Crystals of space group Pc: longitudinal speed of sound and lattice parameter a

Using the unnamed code at the PBEsol level, the longitudinal speed of sound and lattice parameter a were obtained for 9 crystals of space group Pc. They are listed below.

```
crystal       longitudinal speed of sound (km/s)  a (Å)
Mg2SiGeN4                                   8.74  5.085
Mg2SiSnN4                                   7.66  5.242
Mg2GeSnN4                                   6.97  5.332
TaNbP2                                      6.43  4.688
Y3InO6                                      6.40  5.660
Ga2CuAgTe3Se                                3.68  7.343
PdPtI4                                      1.90  6.770
PdPtBr4                                     1.77  6.231
PdPtCl4                                     1.71  5.693
```

The highest longitudinal speed of sound belongs to Mg2SiGeN4 (8.74 km/s) and the lowest to PdPtCl4 (1.71 km/s). The longitudinal speed of sound tends to fall as the lattice parameter a rises. Compare Ga2CuAgTe3Se with PdPtCl4: the lattice parameter a is 7.343 Å and 5.693 Å respectively, so Ga2CuAgTe3Se has the larger lattice parameter a, yet its longitudinal speed of sound is higher (3.68 km/s against 1.71 km/s). Averaged over the 3 crystals that contain palladium, the longitudinal speed of sound is 1.79 km/s, against 6.65 km/s for the rest. Along PdPtCl4 1.71 km/s, PdPtBr4 1.77 km/s, PdPtI4 1.90 km/s, where one element moves down its group, the longitudinal speed of sound rises throughout.